Calculations with r2SCAN in GPAW 26.7.0 provide the density of states near the Fermi level and Fermi velocity of the 7 crystals with the zinc-blende structure compiled below.

```
crystal,DOS within 0.2 eV of the Fermi level (states/eV per atom),mean Fermi velocity (×10⁵ m/s)
TlBi,0.2,6.81
TaN,0.6,4.10
InGe,0.7,7.20
NbN,0.7,3.85
NbGe,1.0,3.31
VN,1.1,2.48
NaSb,1.9,3.08
```

NaSb has the highest density of states near the Fermi level in the table (1.9 states/eV per atom), and TlBi the lowest density of states near the Fermi level (0.2 states/eV per atom). Crystals with a higher density of states near the Fermi level tend to have a lower Fermi velocity. The tendency does not hold for InGe relative to TaN: with 0.7 states/eV per atom against 0.6 states/eV per atom, InGe has the higher density of states near the Fermi level, but its Fermi velocity of 7.20 ×10⁵ m/s is higher than that of TaN, 4.10 ×10⁵ m/s. For VN 1.1 states/eV per atom, NbN 0.7 states/eV per atom, TaN 0.6 states/eV per atom, which differ only in one element taken down a group, the density of states near the Fermi level falls steadily.